The table below lists the band gap and ionisation energy of 18 single layers, calculated at the PBE level with GPAW 26.7.0.

```
crystal       band gap (eV)  ionisation energy (eV)
LiBrO4                3.119                     8.2
Sn4TeSeS2             0.660                     4.1
KI                    4.056                     5.8
GaSb3Te4Se2           0.578                     4.9
AlF3                  8.304                    10.6
Bi2As4Te3Se6          0.704                     5.5
TiCdBr3Cl3            1.705                     7.3
BiAsTe2Se             0.689                     5.2
CoC2S2N2              0.000                     4.8
Sn4Te3Se              0.757                     4.2
Zr3TiS8               0.717                     6.3
CuAgI2                1.705                     5.1
Mg2GeSe6S             1.481                     6.1
CrSiTeS2              0.927                     5.5
AsI3                  2.245                     6.3
ZrHf2TeSe3S2          0.202                     5.2
Zr2SnS6               0.720                     6.7
Bi6TeSe3S5            0.956                     6.0
```

The largest band gap in the table is found for AlF3, at 8.304 eV, and the smallest for CoC2S2N2, at 0.000 eV. A larger band gap is mostly found in crystals whose ionisation energy is also higher. Not all pairs follow the trend. For Zr3TiS8, the ionisation energy is higher than for CuAgI2 (6.3 eV against 5.1 eV), while the band gap of Zr3TiS8 (0.717 eV) is smaller than that of CuAgI2 (1.705 eV). For the 8 crystals that contain tellurium, the mean band gap amounts to 0.684 eV, whereas the other crystals have a mean of 2.405 eV.